Films that contain antimony, calculated electron affinity, minimum direct gap and ionisation energy

Values of electron affinity, minimum direct gap and ionisation energy for 8 films that contain antimony follow. They were calculated with PBEsol in GPAW. The crystal structures had been relaxed with PBE before these calculations.

| crystal | crystal structure | film | electron affinity (eV) | minimum direct gap (eV) | ionisation energy (eV) |
|---|---|---|---|---|---|
| AlSb(110) | zinc blende | 4.4 Å | 3.780 | 1.538 | 5.19 |
| AlGaSbP(11-20) | R3m | 8.3 Å | 4.144 | 1.117 | 5.06 |
| GaInSb2(11-20) | P3m1 | 9.1 Å | 3.901 | 0.976 | 4.83 |
| Al5Sb2As3(110) | – | 10 Å, Sb at the surface | 4.548 | 0.973 | 4.77 |
| AlGa2SbP2(100) | I-4m2 | 8.1 Å | 4.167 | 0.792 | 4.78 |
| CuSbSe2(010) | Pnma | 10.1 Å | 4.280 | 0.777 | 4.78 |
| Ge2Sb2Te5(010) | Cm | 12.2 Å | 3.987 | 0.583 | 4.51 |
| SrCaCu2Sb2(11-20) | P-3m1 | 6.8 Å | 3.723 | 0.307 | 4.03 |

The minimum direct gap ranges from 0.307 eV for SrCaCu2Sb2(11-20) to 1.538 eV for AlSb(110). In most cases a crystal with a larger minimum direct gap also has a higher ionisation energy. Al5Sb2As3(110) is an exception: its minimum direct gap is larger than that of CuSbSe2(010) (0.973 eV against 0.777 eV), yet its ionisation energy is lower (4.77 eV against 4.78 eV). For the 4 crystals that contain aluminium, the minimum direct gap averages 1.105 eV. The remaining crystals average 0.661 eV.